**The transverse speed of sound, volume per atom and electronic permittivity of crystals that contain magnesium**

For 13 crystals that contain magnesium, we collect here the transverse speed of sound, volume per atom and electronic permittivity as calculated with PBEsol using VASP.

| crystal | transverse speed of sound (km/s) | volume per atom (Å³) | electronic relative permittivity |
|---|---|---|---|
| MgZnSe2 (P6_3mc) | 2.17 | 24.264 | 6.0 |
| MgZn2Al3Sb3Te3 (Cm) | 2.25 | 29.507 | 9.9 |
| Mg3Se2S (I-4m2) | 2.34 | 24.883 | 4.5 |
| Mg2PI (R-3m) | 2.68 | 23.144 | 7.6 |
| K4Mg4SbP3 (I4mm) | 2.76 | 26.353 | 6.5 |
| MgCdO2 (Pmmn) | 3.40 | 11.284 | 4.8 |
| Mg3SiGe2P3N3 (P31m) | 3.60 | 16.355 | 7.8 |
| Mg4ZrSnO8 (F-43m) | 3.74 | 11.373 | 3.8 |
| MgZnGa4O8 (F-43m) | 3.75 | 10.428 | 3.9 |
| Ca2MgS3 (P-3m1) | 3.97 | 20.650 | 5.4 |
| MgO (zinc blende) | 4.06 | 11.944 | 3.1 |
| Mg2AlGa3O8 (R-3m) | 4.15 | 10.219 | 3.5 |
| MgTiO3 (C2/m) | 4.22 | 10.409 | 4.6 |

There is a general trend for the volume per atom to be smaller where the transverse speed of sound is higher. Not every crystal follows this pattern. Compare Ca2MgS3 and MgCdO2, whose transverse speed of sound values are 3.97 km/s and 3.40 km/s, respectively. Although the transverse speed of sound of Ca2MgS3 is higher, its volume per atom (20.650 Å³) is larger than that of MgCdO2 (11.284 Å³). The mean transverse speed of sound is 3.89 km/s among the 6 crystals that contain oxygen and 2.82 km/s among the rest. Among these crystals, MgTiO3 has the highest transverse speed of sound at 4.22 km/s, while MgZnSe2 has the lowest at 2.17 km/s.